The table lists the degree of spin polarisation near the Fermi level and net spin moment per atom of 18 crystals of space group Cmmm. All values were calculated with PBE in FLEUR MaX-R8.1.

| crystal | degree of spin polarisation (%) | net moment per atom (μB) |
|---|---|---|
| VCrO4 | 98.3 | 0.5 |
| MnCrO4 | 77.3 | 0.2 |
| Fe3Co2Ni | 71.5 | 2.1 |
| CoCu | 66.4 | 0.8 |
| VWO4 | 59.2 | 0.4 |
| Mn3FeNi4 | 58.9 | 2.1 |
| Fe2Ni3Pt3 | 54.6 | 1.2 |
| Fe5Pt3 | 53.7 | 1.9 |
| Fe4PdPt3 | 45.2 | 1.6 |
| Mn2AlB2 | 28.2 | 0.1 |
| Mn2AlGa2 | 27.1 | 1.0 |
| Mn2Co2N | 25.3 | 1.4 |
| MnFe6Pt | 17.2 | 2.1 |
| CaEuAl8 | 15.6 | 0.7 |
| Fe7Ni | 15.2 | 2.1 |
| Ga3Ru5 | 13.6 | 0.3 |
| Zr3VN4 | 11.2 | 0.2 |
| Fe7Pt | 1.9 | 2.2 |

Of all the crystals, VCrO4 has the highest degree of spin polarisation near the Fermi level. It is 98.3 %. At the other end stands Fe7Pt, with 1.9 %. Compare the degree of spin polarisation near the Fermi level with the net spin moment per atom. No clear pattern appears. A similar degree of spin polarisation near the Fermi level does not mean a similar net spin moment per atom. VWO4 and Mn3FeNi4 show this. Their degree of spin polarisation near the Fermi level values are 59.2 % and 58.9 %. Their net spin moment per atom values are 0.4 μB and 2.1 μB.